### Table of minimum direct gaps for a set of crystals that contain tellurium

Using VASP with optB86b-vdW, we computed the minimum direct gaps for a set of 16 crystals that contain tellurium, listed in the table that follows. Structural relaxation was done in a separate step with r2SCAN, ahead of these calculations. The column with the mean atomic mass needs no calculation, since it follows from the chemical formula.

```
crystal        structure  minimum direct gap (eV)  mean atomic mass (u)
LiInTe2            I-42d                      1.4                    94
Mg2Zn2CdTe5         Imm2                      1.3                    93
Zn5TeS4            I-4m2                      1.2                    58
ZnTe         zinc blende                      1.1                    96
PbTe            P6_3/mmc                      1.1                   167
TlAgTe            P4/nmm                      0.9                   147
Pb4Te3Se            C2/m                      0.7                   161
TlAgTe              Pnma                      0.7                   147
Ge2PbTe2Se            Cm                      0.6                   114
ZnCdTe2             P3m1                      0.6                   108
MgSn2Pb3Te6         C2/m                      0.6                   137
SnTe            P6_3/mmc                      0.5                   123
GeSn2Te2Se          P3m1                      0.4                   107
Ge4Te3Se            C2/m                      0.4                    94
GeTe            P6_3/mmc                      0.3                   100
Zn2CdHgTe4            Cm                      0.3                   119
```

Sorting by mean atomic mass leaves the minimum direct gap without a clear pattern. Moving down a group changes the minimum direct gap in a steady upward way here: GeTe 0.3 eV, SnTe 0.5 eV, PbTe 1.1 eV.